Survey of crystals that contain aluminium: elastic constant C13, elastic constant C44 and longitudinal speed of sound

This table gives calculated elastic constant C13, elastic constant C44 and longitudinal speed of sound for 9 crystals that contain aluminium. The method is r2SCAN, and the program is the unnamed code. The mean atomic mass is not a calculated result. It follows directly from the formula.

```
crystal               C13 (GPa)  C44 (GPa)  mean atomic mass (u)  longitudinal speed of sound (km/s)
Hf3AlC2 (P6_3/mmc)         75.3        125                    98                               5.639
Al2CdTe4 (P-42m)           22.8         21                    97                               3.427
KNaAl2Te4 (I422)            9.2         13                    78                               3.091
HfAl2 (P6/mmm)             74.0         92                    77                               5.388
AlFeAu2O4 (R-3m)          113.9         31                    68                               5.209
Al5Co4Pt (P4/mmm)         146.3        134                    57                               6.770
Ti2TaAl5 (P4/mmm)          68.6        107                    51                               6.727
Sc2Al4FeGe2 (I4/mmm)       58.1         56                    44                               6.504
ScAl3Ga2N6 (P3m1)         106.8         69                    29                               8.624
```

There is a tendency for the longitudinal speed of sound to be higher in crystals whose elastic constant C44 is higher. Compare Hf3AlC2 with ScAl3Ga2N6: a higher elastic constant C44 for Hf3AlC2 (125 GPa against 69 GPa) comes with a lower longitudinal speed of sound (5.639 km/s against 8.624 km/s). The highest elastic constant C44 belongs to Al5Co4Pt (134 GPa), the lowest elastic constant C44 to KNaAl2Te4 (13 GPa).